Set: 10 crystals that contain hafnium. Quantities: density and mean nearest-neighbour distance. Source: r2SCAN calculations in VASP. Mean atomic mass is a property of the formula, not an output of the calculations.

```
crystal     structure  density (g/cm³)  mean nearest-neighbour distance (Å)  mean atomic mass (u)
Ca3Sc2HfO9      P-3m1              4.3                                2.152                    36
Ca3HfSnO7        I4mm              5.4                                2.115                    44
HfSiS          P4/nmm              8.0                                2.590                    80
HfSe2        fluorite              8.0                                2.826                   112
HfSe2          P2_1/c              8.0                                2.657                   112
HfSn3O8         P-4m2              8.2                                2.027                    55
HfSiGe           Fdd2              9.2                                2.662                    93
Hf3Ti2Ga3    P6_3/mcm              9.7                                2.722                   105
HfWO4          P4/nmm             11.5                                2.148                    71
Hf5NbN6          C2/m             13.0                                2.221                    89
```

In most cases, where the mean atomic mass is higher, the mean nearest-neighbour distance is larger. Compare HfSn3O8 and Ca3Sc2HfO9. HfSn3O8 has the higher mean atomic mass, 55 u against 36 u. Its mean nearest-neighbour distance, 2.027 Å, is still smaller than the 2.152 Å of Ca3Sc2HfO9. Of all entries, HfSe2 (fluorite) shows the largest mean nearest-neighbour distance, 2.826 Å. At the other end is HfSn3O8, with 2.027 Å.